## Table of mean nearest-neighbour distance, density and formation energy for crystals of space group P-3m1 that contain tin

For 15 crystals of space group P-3m1 that contain tin, the table gives the mean nearest-neighbour distance, density and formation energy as we calculate them with PBEsol, using GPAW 26.7.0. We add the mean atomic mass from the formula. It is not a result of the calculations.

```
crystal      mean atomic mass (u)  mean nearest-neighbour distance (Å)  density (g/cm³)  formation energy (eV/atom)
Ca3Nb2SnO9                     38                               2.0711              4.4                       −2.59
Tl2SnF6                        71                               2.1810              7.1                       −2.22
Cs3Sn2PbBr9                   104                               3.1231              4.4                       −1.38
Mg2SnS3                        44                               2.6569              3.7                       −1.10
SnPb2S3                       105                               2.9060              7.0                       −0.52
In2Pd9Sn                      109                               2.8028             11.5                       −0.48
Sn2PbSe3                      114                               2.9821              7.0                       −0.47
ZnNiSn2                        90                               2.5515              8.1                       −0.19
In2Au2Sn                      148                               2.8122             10.7                       −0.17
Cu5AuSn6                      102                               2.6007              8.9                       −0.11
InAuSn2                       137                               2.8625              8.9                       −0.11
AuSn2Bi                       161                               2.9267              9.9                       −0.07
Cu5AgSn6                       95                               2.6016              8.3                       −0.06
Ag5AuSn6                      121                               2.8003              8.9                       −0.06
In2Ag9Sn                      110                               2.9187             10.2                       −0.05
```

Crystals with a higher density mostly have a higher mean atomic mass as well. Cu5AuSn6 and Sn2PbSe3 go against this tendency. The density of Cu5AuSn6 is higher (8.9 g/cm³ against 7.0 g/cm³), yet its mean atomic mass is lower (102 u against 114 u). Sn2PbSe3 is less dense than Cu5AuSn6 despite its heavier atoms. The reason is the volume per atom, which is 26.84 Å³ for Sn2PbSe3 and 18.98 Å³ for Cu5AuSn6. The 4 crystals that contain indium have a mean density of 10.3 g/cm³, the others one of 7.1 g/cm³. The density is highest for In2Pd9Sn, at 11.5 g/cm³, and lowest for Mg2SnS3, at 3.7 g/cm³.